Crystals of space group R-3m that contain arsenic: formation energy, density and volume per atom

Using PET-OMat-S in UPET 0.3.1, formation energy, density and volume per atom were calculated for 11 crystals of space group R-3m that contain arsenic, and the table gives the results.

```
crystal     formation energy (eV/atom)  density (g/cm³)  volume per atom (Å³)
K4CuAs2                         −0.332             2.41                  36.3
CaAs2C                           0.205             2.71                  30.9
GaIn4Sb4As                       0.029             6.74                  26.9
Sn4As3                          −0.082             6.32                  26.3
In2SbAs                          0.000             6.75                  26.2
Cd6AsP3                          0.109             5.53                  25.3
KAsS2                           −0.537             3.14                  23.5
AgAsSe2                         −0.067             6.48                  21.8
Ga4As3                          −0.014             5.98                  20.0
Zn6AsP3                         −0.006             4.82                  19.3
Ga2AsP                          −0.019             5.54                  18.4
```

Across the table, the density and the formation energy vary without a clear connection. Looking at the density alone, the range runs from 2.41 g/cm³ for K4CuAs2 to 6.75 g/cm³ for In2SbAs.